Calculated mean nearest-neighbour distance, work function and surface energy of films that contain gold

Below, 7 films that contain gold are listed together with their mean nearest-neighbour distance, work function and surface energy. All values were computed in SIESTA 5.4.2 with LDA.

| crystal | crystal structure | film | mean nearest-neighbour distance (Å) | work function (eV) | surface energy (J/m²) |
|---|---|---|---|---|---|
| AuGe2(311) | fluorite | 3.7 Å | 2.4596 | 4.941 | 0.99 |
| MnAu2(001) | I4/mmm | 13.0 Å | 2.7061 | 4.851 | 2.15 |
| AuPd(110) | P4/mmm | 8.0 Å | 2.7480 | 5.691 | 1.98 |
| MgAu(110) | CsCl type | 6.9 Å | 2.7557 | 4.066 | 1.28 |
| InAgAu(11-20) | R3m | 6.2 Å | 2.7586 | 4.451 | 1.01 |
| AuSn(11-20) | NiAs type | 8.6 Å | 2.7929 | 4.530 | 1.03 |
| Ca2Au2Pb(100) | P4/mbm | 7.9 Å | 2.9251 | 3.008 | 1.17 |

A larger mean nearest-neighbour distance is, for most entries, accompanied by a smaller work function. The trend does not hold for AuSn(11-20) and MgAu(110). Although the mean nearest-neighbour distance of AuSn(11-20), 2.7929 Å, is larger than that of MgAu(110), 2.7557 Å, the work function of AuSn(11-20) (4.530 eV) is larger than that of MgAu(110) (4.066 eV). Among these crystals, AuPd(110) has the largest work function (5.691 eV) and Ca2Au2Pb(100) the smallest work function (3.008 eV). Although the mean nearest-neighbour distance of AuPd(110), 2.7480 Å, is almost equal to that of MgAu(110), 2.7557 Å, their work functions differ clearly, at 5.691 eV and 4.066 eV.